Band gap and transverse speed of sound of crystals that contain sulfur

The table below holds calculated values of band gap and transverse speed of sound for 6 crystals that contain sulfur. All of them come from PBEsol runs in GPAW.

\begin{tabular}{lrrr}
\hline
crystal & structure & band gap (eV) & transverse speed of sound (km/s) \\
\hline
Cu2HgSiTe3S & Cm & 0.00 & 1.926 \\
AuS & zinc blende & 0.00 & 0.882 \\
CdGeCS & Pmm2 & 0.00 & 2.763 \\
MgGeCS & Pmm2 & 0.39 & 3.439 \\
ZrSiS4 & I4\_1/amd & 1.49 & 3.569 \\
Sr4SeS3 & Pm-3m & 2.25 & 2.885 \\
\hline
\end{tabular}

A higher transverse speed of sound tends to go with a larger band gap. MgGeCS breaks the pattern relative to Sr4SeS3. Its transverse speed of sound is higher (3.439 km/s against 2.885 km/s), and still its band gap is smaller (0.39 eV against 2.25 eV).

Band gaps calculated with PBEsol are usually smaller than measured ones.